### Crystals of four elements: calculated bulk modulus, density and formation energy

In what follows, 9 crystals of four elements are compared by their bulk modulus, density and formation energy, all calculated with MACE-MPA-0 in MACE.

| crystal | structure | bulk modulus (GPa) | density (g/cm³) | formation energy (eV/atom) |
|---|---|---|---|---|
| Ba3Hf2SnO9 | P4/mmm | 149.37 | 7.718 | -3.1303 |
| LuYZr2O7 | Imma | 166.76 | 6.343 | -3.5741 |
| Co2PtRuSi8 | Pmmm | 160.30 | 6.203 | -0.4292 |
| Ce2LuYO6 | Pm | 120.12 | 7.376 | -3.5576 |
| TiTa2VC4 | P2/m | 319.71 | 10.166 | -0.6921 |
| Na4Mg2SeS3 | Fmm2 | 27.71 | 1.979 | -1.1247 |
| NaLi3Nb4N8 | R-3m | 132.48 | 4.908 | -0.8522 |
| PtRu3Si3Ge | Pm | 192.09 | 9.427 | -0.5588 |
| AlGa6InO12 | P1 | 138.85 | 5.570 | -2.0792 |

- The bulk modulus ranges from 27.71 GPa for Na4Mg2SeS3 to 319.71 GPa for TiTa2VC4.
- In general, a higher bulk modulus goes together with a higher density, though not in every case.
- An exception appears with LuYZr2O7 and Ba3Hf2SnO9. Although LuYZr2O7 has the higher bulk modulus (166.76 GPa against 149.37 GPa), its density of 6.343 g/cm³ is lower than the 7.718 g/cm³ of Ba3Hf2SnO9.